Table of band gaps for crystals that contain zinc

This table gives calculated band gaps for 10 crystals that contain zinc. The method is PW91, and the program is Quantum ESPRESSO. The crystal structures had been relaxed with PBEsol before these calculations. Unlike the other columns, the mean atomic mass comes from the chemical formula, not from the calculations.

| crystal | structure | band gap (eV) | mean atomic mass (u) |
|---|---|---|---|
| Zn3As2 | Pn-3m | 0.00 | 69 |
| MgZn2S3 | P3m1 | 2.36 | 42 |
| LiNbZnO4 | P4_122 | 2.96 | 33 |
| Zn3Cd2Te5 | R3m | 0.81 | 106 |
| Zn2HgSn | F-43m | 0.00 | 113 |
| ZnCuSe2 | R3m | 0.00 | 72 |
| YZnSi | P-62m | 0.00 | 61 |
| Zn3PbS4 | P3m1 | 0.75 | 66 |
| Zn2CdSn | F-43m | 0.00 | 90 |
| ZnGa2O4 | spinel | 2.60 | 38 |

The mean atomic mass and the band gap tend to move in opposite directions: a higher mean atomic mass usually comes with a smaller band gap. The tendency does not hold for Zn3Cd2Te5 and YZnSi. The mean atomic mass of Zn3Cd2Te5 is higher (106 u against 61 u), but its band gap is larger (0.81 eV against 0.00 eV).